## Table of mean nearest-neighbour distance, surface energy and work function for films with (010) faces that contain silicon

We calculated mean nearest-neighbour distance, surface energy and work function for 11 films with (010) faces that contain silicon. The method was PBE. The program was VASP. The results are listed below.

| crystal | crystal structure | film | mean nearest-neighbour distance (Å) | surface energy (J/m²) | work function (eV) |
|---|---|---|---|---|---|
| ZrSi(010) | Cmcm | 10.0 Å | 2.68 | 2.0 | 3.2 |
| WMoSi4(010) | Cmmm | 15.7 Å | 2.57 | 2.4 | 4.5 |
| W3MoSi8(010) | Immm | 3.9 Å | 2.52 | 2.3 | 4.5 |
| HfTiSi2(010) | Pmc2_1 | 10.3 Å | 2.52 | 2.4 | 3.9 |
| Ti2NiPtSi2(010) | Pmc2_1 | 21.7 Å | 2.43 | 2.4 | 4.1 |
| PdSi(010) | Pnma | 3.5 Å | 2.35 | 1.2 | 4.6 |
| NiPtSi2(010) | Pmc2_1 | 5.9 Å | 2.32 | 1.9 | 4.7 |
| ScCoSi(010) | Pnma | 4.0 Å | 2.32 | 1.9 | 3.4 |
| CoCuSi2(010) | Pmn2_1 | 10.4 Å | 2.31 | 1.7 | 4.7 |
| CoPdSi2(010) | P2_1/m | 8.2 Å | 2.27 | 1.8 | 4.6 |
| CoNiSiGe(010) | P2_1/m | 6.5 Å | 2.25 | 1.8 | 4.6 |

The mean nearest-neighbour distance ranges from 2.25 Å for CoNiSiGe(010) to 2.68 Å for ZrSi(010). Where the mean nearest-neighbour distance is larger, the surface energy is usually higher too. ZrSi(010) and Ti2NiPtSi2(010) are one exception to this. The mean nearest-neighbour distance of ZrSi(010) is larger (2.68 Å against 2.43 Å). Its surface energy is lower (2.0 J/m² against 2.4 J/m²).